The net spin moment per atom and volume per atom of crystals that contain ruthenium from calculation

Calculations with VASP at the PBE+U level supply the net spin moment per atom and volume per atom of the 6 crystals that contain ruthenium assembled in the table. The mean atomic mass requires no calculation, since it is fixed by the formula of each crystal.

| crystal | structure | net moment per atom (μB) | mean atomic mass (u) | volume per atom (Å³) |
|---|---|---|---|---|
| BaCo3Ru4O12 | Im-3 | 0.1 | 45.5 | 10.9 |
| Gd3RuO7 | Cmcm | 0.0 | 62.3 | 13.4 |
| Sr3CoRuO6 | C2/c | 0.5 | 47.2 | 13.8 |
| Ba3MnRuO7 | I4mm | 0.5 | 56.7 | 14.7 |
| Gd2LuRu4Ge4 | Immm | 1.3 | 107.7 | 18.3 |
| GdRuSn | Pnma | 2.4 | 125.7 | 22.2 |

The largest net spin moment per atom in the set belongs to GdRuSn (2.4 μB), and the smallest to Gd3RuO7 (0.0 μB). The data suggest that the net spin moment per atom is generally larger in crystals whose volume per atom is larger. One departure from the trend concerns Gd3RuO7 and BaCo3Ru4O12. Although the volume per atom of Gd3RuO7 is larger, at 13.4 Å³ compared with 10.9 Å³, its net spin moment per atom is smaller, 0.0 μB against 0.1 μB.